Crystals that contain gold and their calculated elastic constant C11, elastic constant C12 and density

The table below lists the elastic constant C11, elastic constant C12 and density of 7 crystals that contain gold, calculated at the r2SCAN level with GPAW.

```
crystal     structure  C11 (GPa)  C12 (GPa)  density (g/cm³)
ScAuSn   half-Heusler      151.0       75.7            8.849
AuSb2        fluorite       89.9       73.5            9.146
AuBr        rock salt       47.3       60.0            9.570
LuAuSn   half-Heusler      148.6       70.1           11.302
LiAu3      Cu3Au type      139.7      103.2           14.962
AgAu3      Cu3Au type      159.9      130.8           16.428
Au3Pd      Cu3Au type      179.4      150.0           16.928
```

A higher density is mostly found in crystals whose elastic constant C12 is also higher. For ScAuSn and AuBr the tendency does not hold. With 75.7 GPa, the elastic constant C12 of ScAuSn is higher than the 60.0 GPa of AuBr, yet its density, 8.849 g/cm³, is lower than 9.570 g/cm³.